# How crystals that contain selenium compare in band gap, mean nearest-neighbour distance and maximum zone-centre phonon frequency without LO shift

The band gap, mean nearest-neighbour distance and maximum zone-centre phonon frequency without LO shift shown for these 6 crystals that contain selenium are calculated values, obtained with PBE+rVV10L in VASP 6.6.1.

\begin{tabular}{lrrr}
\hline
crystal & band gap (eV) & mean nearest-neighbour distance (Å) & max. phonon at Γ, no LO shift (cm⁻¹) \\
\hline
HfSe2 (CdI2 type) & 0.378 & 2.68 & 214.6 \\
FeSeS (Pmn2\_1) & 0.516 & 2.27 & 393.1 \\
SnPb3Se4 (Pm-3m) & 0.000 & 3.07 & 97.4 \\
Zn2TeSe (P3m1) & 0.426 & 2.52 & 204.3 \\
PbSe (rock salt) & 0.325 & 3.09 & 47.6 \\
ZrSe2 (CdI2 type) & 0.219 & 2.70 & 242.7 \\
\hline
\end{tabular}

In most rows, mean nearest-neighbour distance and band gap pull in opposite directions: a larger mean nearest-neighbour distance usually comes with a smaller band gap. PbSe and SnPb3Se4 do not fit the pattern. The mean nearest-neighbour distance of PbSe, 3.09 Å, is larger than that of SnPb3Se4, 3.07 Å, but its band gap is larger: 0.325 eV versus 0.000 eV.

A close match in mean nearest-neighbour distance does not guarantee one in band gap. SnPb3Se4 (3.07 Å) and PbSe (3.09 Å) show this, with band gaps of 0.000 eV and 0.325 eV. Across the table, band gaps run from 0.000 eV for SnPb3Se4 to 0.516 eV for FeSeS.